## Selenium-doped crystals that contain oxygen: computed change in volume per atom, gap between filled and empty levels, substitution energy and distance to the site's neighbours

This table lists the change in volume per atom, gap between filled and empty levels, substitution energy and distance to the site's neighbours of 9 selenium-doped crystals that contain oxygen. All values were calculated with PBEsol in the unnamed plane-wave code.

| crystal | crystal structure | defect | change in volume (%) | gap between filled and empty levels (eV) | substitution energy (eV) | mean distance to neighbours (Å) |
|---|---|---|---|---|---|---|
| Y3BiO3 | C2/m | Se-doped, cell of 28 atoms | 4.17 | 0.19 | 3.609 | 2.7314 |
| PbO2 | Pa-3 | Se-doped, cell of 24 atoms | 5.05 | 0.00 | 2.754 | 2.6171 |
| NbGaO4 | C2/m | Se-doped, cell of 36 atoms | 3.62 | 1.96 | 4.956 | 2.3656 |
| ZnWO4 | P2/c | Se-doped, cell of 24 atoms | 29.13 | 2.38 | 3.890 | 2.3509 |
| SrSiO3 | cubic perovskite | Se-doped, cell of 40 atoms | 10.45 | 2.10 | 7.285 | 2.3310 |
| YGaO3 | P6_3cm | Se-doped, cell of 30 atoms | 5.00 | 2.16 | 4.362 | 2.2882 |
| CaMoO4 | I4_1/a | Se-doped, cell of 24 atoms | 8.66 | 1.90 | 4.456 | 2.2870 |
| MgAl2O4 | Cmcm | Se-doped, cell of 70 atoms | 3.29 | 3.24 | 7.742 | 2.2692 |
| SrSO3 | P2_1/m | Se-doped, cell of 30 atoms | 1.41 | 4.05 | 1.585 | 1.7086 |

The largest gap between filled and empty levels belongs to Se-doped SrSO3 (4.05 eV). The smallest gap between filled and empty levels belongs to Se-doped PbO2 (0.00 eV). In most cases a larger gap between filled and empty levels goes with a smaller distance to the site's neighbours. Compare Se-doped ZnWO4 with Se-doped CaMoO4. The gap between filled and empty levels is 2.38 eV for Se-doped ZnWO4 and 1.90 eV for Se-doped CaMoO4. By the tendency, you would expect the opposite of what we find: the distance to the site's neighbours of Se-doped ZnWO4 is larger, 2.3509 Å against 2.2870 Å. We treat the defects as neutral. Atoms added or removed are exchanged with the pure elements, and the energies are given on that basis.